Computed volume per atom, density and formation energy for crystals of space group P3m1

This memo covers 9 crystals of space group P3m1. Their volume per atom, density and formation energy come from PBE calculations run in VASP and are given in the table that follows.

| crystal | volume per atom (Å³) | density (g/cm³) | formation energy (eV/atom) |
|---|---|---|---|
| InAuPd3Sn | 17.6 | 11.78 | -0.43 |
| Mg2TlHgPt2Si2 | 20.8 | 8.97 | -0.34 |
| GaIn3Sb2As2 | 31.4 | 5.34 | -0.17 |
| Ga2InSbN2 | 17.7 | 6.34 | -0.16 |
| Co3Ni3WMo | 11.7 | 11.21 | -0.07 |
| In2Ni2Bi | 20.1 | 9.19 | -0.02 |
| ZrWSi | 18.3 | 9.17 | 0.04 |
| GaSbAsN | 20.6 | 5.65 | 0.29 |
| TaSi2Ge3 | 22.9 | 5.50 | 0.43 |

In most rows, a higher density is paired with a smaller volume per atom. Treat this as a tendency, not a rule. A counterexample: In2Ni2Bi (density 9.19 g/cm³, volume per atom 20.1 Å³) and Ga2InSbN2 (density 6.34 g/cm³, volume per atom 17.7 Å³). The density of In2Ni2Bi is higher, yet its volume per atom is larger. In2Ni2Bi is the denser of the two even though it has the larger volume per atom. The reason is that its atoms are heavier on average, 111.20 u against 67.34 u for Ga2InSbN2. Density is mean atomic mass divided by volume per atom, so the heavier atoms more than make up for the extra room. The density spans a range from 5.34 g/cm³ for GaIn3Sb2As2 up to 11.78 g/cm³ for InAuPd3Sn. The mean density is 5.78 g/cm³ among the 3 crystals that contain gallium and 9.30 g/cm³ among those that do not.

The calculations cover structures regardless of whether they can be made. Some of these crystals exist only on paper.